# Minimum optical phonon frequency, lattice parameter c, mean nearest-neighbour distance and band gap of crystals of space group I-42m that contain oxygen

For 6 crystals of space group I-42m that contain oxygen I calculated the minimum optical phonon frequency, lattice parameter c, mean nearest-neighbour distance and band gap with PBEsol, running the calculations in the unnamed code. The table lists the results.

```
crystal	min. optical phonon at Γ (cm⁻¹)	c (Å)	mean nearest-neighbour distance (Å)	band gap (eV)
KLi2AsO4	155	7.058	1.91	4.193
LaAl2FeO6	-226	7.356	1.96	0.576
K3NbO8	27	7.774	1.83	2.786
SrCaTi2O6	-88	7.805	2.06	2.236
SrHf2PbO6	-85	8.293	2.18	3.419
SrZr2PbO6	-92	8.347	2.19	3.342
```

In this table KLi2AsO4 reaches the highest minimum optical phonon frequency, 155 cm⁻¹, while LaAl2FeO6 has the lowest minimum optical phonon frequency, -226 cm⁻¹. Most crystals with a larger band gap also come out with a higher minimum optical phonon frequency. SrHf2PbO6 has a larger band gap than K3NbO8 (3.419 eV against 2.786 eV), yet its minimum optical phonon frequency is lower (-85 cm⁻¹ against 27 cm⁻¹).

If a phonon frequency below is negative, read it as imaginary. The structure is then not stable in this form.